This table holds calculated values of the density of states near the Fermi level, maximum shift of a host atom and defect formation energy for 6 point defects in crystals that contain silicon. All calculations used r2SCAN and were run in GPAW 26.7.0.

```
crystal  crystal structure                                            defect  DOS within 0.4 eV of the Fermi level (states/eV per atom)  max. shift of a host atom (Å)  defect formation energy (eV)
FePdSi4               R-3m                      Fe vacancy, cell of 23 atoms                                                        0.3                            0.5                          1.19
Li2Si                 R-3m                      Si vacancy, cell of 23 atoms                                                        0.3                            0.6                          1.18
NaAlSi              P4/nmm                      Na vacancy, cell of 23 atoms                                                        0.2                            0.1                          1.17
Si4GeC                P3m1        Si vacancy (site 3 of 4), cell of 23 atoms                                                        0.2                            0.5                          2.56
SiP2                  Pa-3                  B interstitial, cell of 25 atoms                                                        0.1                            0.8                          1.55
Si6GeC5               Pmm2  C-on-Si antisite (site 2 of 4), cell of 48 atoms                                                        0.1                            0.4                          2.53
```

In this table, the defect formation energy and the maximum shift of a host atom show no clear relation. Although the defect formation energy of the Fe vacancy in FePdSi4 (1.19 eV) is close to that of the Na vacancy in NaAlSi (1.17 eV), their maximum shift of a host atom differs clearly, 0.5 Å for the Fe vacancy in FePdSi4 and 0.1 Å for the Na vacancy in NaAlSi. The defect energies are given for neutral defects, with atoms exchanged with the pure elements.